Calculated values of density of states near the Fermi level and work function for films with (110) faces

The density of states near the Fermi level and work function of 13 films with (110) faces are listed in the table below. All values were calculated with PBEsol in CP2K.

```
crystal,crystal structure,film,DOS within 0.2 eV of the Fermi level (states/eV per atom),work function (eV)
Ta5Nb9W6(110),–,"12 Å, W at the surface",1.17,4.78
Lu3Pb2Se5(110),–,"10 Å, Pb at the surface",0.47,3.16
ZnCuO2(110),Pmma,3.9 Å,1.15,5.20
TiRu(110),–,"9 Å, Ti at the surface",0.69,4.71
Pd4As4TeSe3(110),–,"9 Å, Te at the surface",0.47,4.65
Mo5As4(110),I4/m,20.3 Å,0.51,4.16
W(110),–,"11 Å, W at the surface",0.68,5.02
Mg2AlIn(110),–,"9 Å, Al at the surface",0.51,4.14
Li2InAg(110),F-43m,9.2 Å,0.29,4.07
Pt(110),fcc,15.2 Å,1.82,5.51
W3Mo2(110),–,"11 Å, Mo at the surface",0.76,4.12
Mg2InCd(110),–,"9 Å, Cd at the surface",0.47,3.94
Sc3Ta3AlGa3Ge2(110),–,"7 Å, Ge at the surface",0.67,4.07
```

The density of states near the Fermi level is highest for Pt(110) (1.82 states/eV per atom) and lowest for Li2InAg(110) (0.29 states/eV per atom). Crystals with a higher density of states near the Fermi level tend to have a larger work function as well. Counter to the trend, Sc3Ta3AlGa3Ge2(110) shows a work function of 4.07 eV, which is smaller than the 4.65 eV found for Pd4As4TeSe3(110), even though Sc3Ta3AlGa3Ge2(110) has the higher density of states near the Fermi level (0.67 states/eV per atom against 0.47 states/eV per atom). In the comparison of Lu3Pb2Se5(110) with Li2InAg(110), a similar deviation is observed. The higher density of states near the Fermi level is found for Lu3Pb2Se5(110), with 0.47 states/eV per atom against 0.29 states/eV per atom, while the work function of Lu3Pb2Se5(110), 3.16 eV, is smaller than the 4.07 eV calculated for Li2InAg(110).